**Computed band gaps of selected crystals of space group Pn-3m that contain oxygen**

The following values of the band gaps refer to 6 crystals of space group Pn-3m that contain oxygen and were obtained from PBE calculations performed with FLEUR MaX-R8.1. The crystal structures had been relaxed with PBEsol before these calculations were performed. The mean atomic mass is included for reference. It is derived from the composition, not calculated.

```
crystal	band gap (eV)	mean atomic mass (u)
Li2O	2.76	9.96
Hg2O	0.00	139.06
In2O	0.00	81.88
Na3LiO2	2.46	17.98
Na2O	0.67	20.66
NaLi3O2	3.89	12.63
```

Taken as a whole, the data suggest that a larger band gap is usually accompanied by a lower mean atomic mass. One departure from this pattern concerns NaLi3O2 and Li2O. The band gap of NaLi3O2 is larger (3.89 eV against 2.76 eV), while its mean atomic mass is higher (12.63 u against 9.96 u). A mean band gap of 3.04 eV is found for the 3 entries that contain lithium, compared with 0.22 eV for the rest of the table.